## Crystals of space group Pmn2_1: calculated mean nearest-neighbour distance and shear modulus

I ran SevenNet-0 calculations in SevenNet 0.13.0 for 7 crystals of space group Pmn2_1, and the table gives the mean nearest-neighbour distance and shear modulus that came out of them.

```
crystal     mean nearest-neighbour distance (Å)  shear modulus (GPa)
LiAgCl2                                   2.449                    6
PtRuRe2Si2                                2.458                   15
NiPdB                                     2.006                   20
MgCuO2                                    1.975                   23
CdCu2SiO4                                 1.812                   24
TaIrO4                                    1.970                   53
TaRuO4                                    1.944                   59
```

- The largest mean nearest-neighbour distance in the table belongs to PtRuRe2Si2, at 2.458 Å, and the smallest to CdCu2SiO4, at 1.812 Å.
- A higher shear modulus usually goes with a smaller mean nearest-neighbour distance here.
- The tendency does not hold for PtRuRe2Si2 and LiAgCl2. The shear modulus of PtRuRe2Si2 is 15 GPa and that of LiAgCl2 is 6 GPa, but the mean nearest-neighbour distance of PtRuRe2Si2, 2.458 Å, is larger than the 2.449 Å of LiAgCl2.